## A comparison of band gaps across crystals that contain arsenic

For 7 crystals that contain arsenic, the band gaps were calculated with HSEsol using VASP, and the results are gathered in the following table. Before these calculations were carried out, the crystal structures had been relaxed with a different method, PBEsol. It should be kept in mind that the mean atomic mass is determined by the formula and is not an outcome of the calculations.

```
crystal           mean atomic mass (u)  band gap (eV)
In2AsP (R3m)                     83.88            0.8
Al2AsP (Cm)                      39.96            2.0
Ga3In2As5 (C2)                   81.34            0.8
Al2SbAs (P3m1)                   62.66            1.0
Al5As2P3 (R3m)                   37.77            1.9
Al3AsP2 (P3m1)                   36.30            1.9
Al4SbAsP2 (Pmm2)                 45.82            1.2
```

Looking across the table, the band gap is mostly smaller where the mean atomic mass is higher, even if this does not hold for every pair of crystals. An exception can be seen in Al2AsP compared with Al3AsP2, since Al2AsP has a higher mean atomic mass (39.96 u as opposed to 36.30 u) but a larger band gap (2.0 eV as opposed to 1.9 eV).